The densities of states near the Fermi level reported here for 13 crystals of space group P4/mmm that contain nitrogen are calculated values. They were obtained with FLEUR MaX-R8.1, using PBE. Structural relaxation was carried out with PBEsol before the calculations reported here. The column for the mean atomic mass contains no calculated results, since this quantity is determined by the formula.

```
crystal,mean atomic mass (u),DOS within 0.2 eV of the Fermi level (states/eV per atom)
TaWCN,97.70,0.51
HfWN2,97.59,0.50
CeHfN2,86.66,0.69
HfRuN2,76.89,0.67
ZrTaN2,75.05,0.40
TaNbCN,74.97,0.41
HfNbN2,74.85,0.43
HfGeN2,69.78,0.36
Zr3HfN4,63.52,0.31
Nb4CN3,53.21,0.45
ZrCrN2,42.81,0.35
TiNbCN,41.70,0.38
Ti4CN3,30.69,0.38
```

Of the crystals listed, CeHfN2 has the highest density of states near the Fermi level (0.69 states/eV per atom) and Zr3HfN4 the lowest density of states near the Fermi level (0.31 states/eV per atom). The densities of states near the Fermi level and mean atomic masses in the table are broadly correlated: crystals with a higher density of states near the Fermi level mostly show a higher mean atomic mass. One deviation from the trend is found when Ti4CN3 is compared with Zr3HfN4: with a higher density of states near the Fermi level (0.38 states/eV per atom against 0.31 states/eV per atom), Ti4CN3 nevertheless has a mean atomic mass that is lower (30.69 u against 63.52 u). The 3 crystals that contain zirconium have a mean density of states near the Fermi level of 0.35 states/eV per atom, whereas the mean for the remaining crystals is 0.48 states/eV per atom.